The following table contains density, band gap and formation energy for 9 crystals of four elements. The values were calculated with GPAW at the LDA level. The column of mean atomic masses is taken from the formulas and does not stem from the calculations.

```
crystal      structure  mean atomic mass (u)  density (g/cm³)  band gap (eV)  formation energy (eV/atom)
TiFe8W2Mo         P3m1                  79.9            11.62          0.000                      −0.220
ZnAu2SnO4        P-3m1                  80.3             9.98          0.000                      −0.910
ZrHf2NbO8         Pmm2                  55.8             8.87          0.000                      −3.591
ReWMoO9           P3m1                  50.8             6.47          0.000                      −2.289
TiVCN           P4/mmm                  31.2             5.81          0.000                      −1.204
Ca2MgCd3Sb4         Cm                  92.9             5.80          0.310                      −0.548
AlGaIn4As6        P3m1                  83.8             5.44          0.000                      −0.251
Y2ScAlN4         P-42m                  38.2             4.40          0.883                      −1.635
AlBPN             P3m1                  20.7             3.06          1.066                      −0.913
```

Where the density is higher, the band gap is, as a rule, smaller. Against this trend, the band gap of Ca2MgCd3Sb4 (0.310 eV) is larger than that of AlGaIn4As6 (0.000 eV), even though the density of Ca2MgCd3Sb4 (5.80 g/cm³) is higher than that of AlGaIn4As6 (5.44 g/cm³). When the 3 crystals that contain aluminium are taken separately, their mean density is 4.30 g/cm³, against 8.09 g/cm³ for all others. The density ranges from 3.06 g/cm³ for AlBPN to 11.62 g/cm³ for TiFe8W2Mo.